Crystals of space group I4/mmm that contain gold: lattice parameters a

This page collects 10 crystals of space group I4/mmm that contain gold together with their lattice parameters a, which we calculated with LDA using GPAW. Unlike the other columns, the mean atomic mass comes straight from the formula rather than from the calculations.

| crystal | mean atomic mass (u) | a (Å) |
|---|---|---|
| CuAu2 | 152.50 | 2.8571 |
| BeAu2 | 134.32 | 2.8895 |
| AuSn2 | 144.80 | 3.2379 |
| Zr2Au | 126.47 | 3.2427 |
| AlAu2 | 140.31 | 3.3061 |
| Au | 196.97 | 3.4442 |
| ScAu2 | 146.30 | 3.4823 |
| LuAu2 | 189.64 | 3.5871 |
| YAu2 | 160.95 | 3.6532 |
| CuAuSn | 126.41 | 4.0469 |

The lattice parameter a ranges from 2.8571 Å for CuAu2 up to 4.0469 Å for CuAuSn. No clear trend links the mean atomic mass to the lattice parameter a in the data shown here.